We computed the work function, maximum atomic spin moment and density of states near the Fermi level of 11 films that contain nickel at the r2SCAN level in the unnamed code, and the table gathers the values. All structures were taken from an earlier relaxation with PBEsol.

| crystal | crystal structure | film | work function (eV) | max. spin moment of an atom (μB) | DOS within 0.2 eV of the Fermi level (states/eV per atom) |
|---|---|---|---|---|---|
| Ni2Pt(001) | Immm | 15.5 Å | 4.36 | 1.07 | 1.135 |
| Ni4Cu2Pt3(001) | – | 12 Å, Cu at the surface | 4.43 | 0.89 | 0.952 |
| Fe3Co4Ni6Pt2(100) | – | 11 Å, Pt at the surface | 5.21 | 3.05 | 0.921 |
| FeCo2Ni2(100) | C2/m | 14.2 Å | 4.58 | 2.95 | 0.913 |
| FeNi(110) | P4/mmm | 3.5 Å | 4.60 | 3.11 | 0.896 |
| Fe3CoNiPd(010) | Cm | 3.6 Å | 4.55 | 3.18 | 0.859 |
| Fe2Co4Ni(100) | – | 10 Å, Co at the surface | 4.60 | 3.00 | 0.787 |
| Fe5Co4Ni(110) | P4/mmm | 4.0 Å | 4.79 | 3.11 | 0.646 |
| MnCoNiPd(110) | Pmm2 | 8.5 Å | 4.62 | 3.90 | 0.632 |
| Fe2CoNiB2(110) | Fmm2 | 3.6 Å | 4.37 | 2.75 | 0.548 |
| FeNiB(010) | Ima2 | 7.5 Å | 3.80 | 2.76 | 0.486 |

At the top end of the maximum atomic spin moment values sits MnCoNiPd(110) with 3.90 μB. At the bottom end is Ni4Cu2Pt3(001) with 0.89 μB. On the whole, the maximum atomic spin moment rises with the work function. One exception is given by Ni4Cu2Pt3(001) and FeNiB(010): the work function is larger for Ni4Cu2Pt3(001) (4.43 eV) than for FeNiB(010) (3.80 eV), while the maximum atomic spin moment is smaller for Ni4Cu2Pt3(001) (0.89 μB) than for FeNiB(010) (2.76 μB). Of the crystals listed, 3 contain platinum. Their maximum atomic spin moment averages 1.67 μB, against 3.09 μB for the remaining ones. Although their work function is nearly identical, 4.36 eV for Ni2Pt(001) and 4.37 eV for Fe2CoNiB2(110), the two differ clearly in maximum atomic spin moment, with 1.07 μB and 2.75 μB.